Mean nearest-neighbour distance and surface energy of films that contain iodine

The table below holds 9 films that contain iodine. Its columns give the mean nearest-neighbour distance and surface energy. The values come from calculations with PET-OMat-S in UPET.

```json
[
  {"crystal": "Na5I2Cl3(100)", "crystal structure": "C2/m", "film": "18.4 Å", "mean nearest-neighbour distance (Å)": 2.83, "surface energy (J/m²)": 0.217},
  {"crystal": "CsI(001)", "crystal structure": "rock salt", "film": "15.6 Å", "mean nearest-neighbour distance (Å)": 3.90, "surface energy (J/m²)": 0.060},
  {"crystal": "KIO4(001)", "crystal structure": "I4_1/a", "film": "6.5 Å", "mean nearest-neighbour distance (Å)": 1.98, "surface energy (J/m²)": 0.142},
  {"crystal": "Ag2IBr(100)", "crystal structure": "P4/nmm", "film": "4.3 Å", "mean nearest-neighbour distance (Å)": 2.71, "surface energy (J/m²)": 0.005},
  {"crystal": "TlI(001)", "crystal structure": "rock salt", "film": "3.6 Å", "mean nearest-neighbour distance (Å)": 3.56, "surface energy (J/m²)": 0.092},
  {"crystal": "Li2ICl(11-20)", "crystal structure": "R-3m", "film": "8.0 Å", "mean nearest-neighbour distance (Å)": 2.45, "surface energy (J/m²)": 0.076},
  {"crystal": "CsTlICl(110)", "crystal structure": "P4mm", "film": "3.5 Å", "mean nearest-neighbour distance (Å)": 3.18, "surface energy (J/m²)": 0.089},
  {"crystal": "Ni2AsI(11-20)", "crystal structure": "P-6m2", "film": "3.7 Å", "mean nearest-neighbour distance (Å)": 2.39, "surface energy (J/m²)": 0.159},
  {"crystal": "LaI(11-20)", "crystal structure": "NiAs type", "film": "4.0 Å", "mean nearest-neighbour distance (Å)": 3.35, "surface energy (J/m²)": 0.492}
]
```

The surface energy and the mean nearest-neighbour distance show no clear relation in this table. The range of the mean nearest-neighbour distance runs from 1.98 Å for KIO4(001) to 3.90 Å for CsI(001).